### Computed mean nearest-neighbour distance and Fermi velocity for crystals that contain boron

Calculated with rev-vdW-DF2 in VASP 6.6.1, the mean nearest-neighbour distance and Fermi velocity of 11 crystals that contain boron are collected in the table below. The column of mean atomic mass needs no calculation, since it follows from the formula.

```
crystal,mean nearest-neighbour distance (Å),mean atomic mass (u),mean Fermi velocity (×10⁵ m/s)
BS (NiAs type),2.220,21.4,10.5
InBAsN (P3m1),2.114,53.6,9.5
TaB (rock salt),2.293,95.9,6.2
MoB (Cmcm),2.082,53.4,5.8
NiB (Cmcm),1.938,34.8,4.4
BSbN2 (Cmm2),1.621,40.1,4.4
FeBPN (P-6m2),1.820,27.9,3.4
ScBN2 (Cmm2),1.602,20.9,3.2
FeBN2 (P-6m2),1.630,23.7,3.1
RuBPN (P-6m2),1.864,39.2,3.1
AuBBrN (P3m1),1.814,75.4,2.0
```

Crystals with a larger mean nearest-neighbour distance mostly have a higher Fermi velocity as well. An exception is RuBPN against BSbN2: RuBPN has the larger mean nearest-neighbour distance of the two (1.864 Å against 1.621 Å), yet its Fermi velocity of 3.1 ×10⁵ m/s is lower than that of BSbN2 (4.4 ×10⁵ m/s). Averaged over the 7 crystals that contain nitrogen, the Fermi velocity comes to 4.1 ×10⁵ m/s. For the others the mean is 6.7 ×10⁵ m/s. Among these crystals, BS has the highest Fermi velocity, at 10.5 ×10⁵ m/s, while AuBBrN has the lowest, at 2.0 ×10⁵ m/s.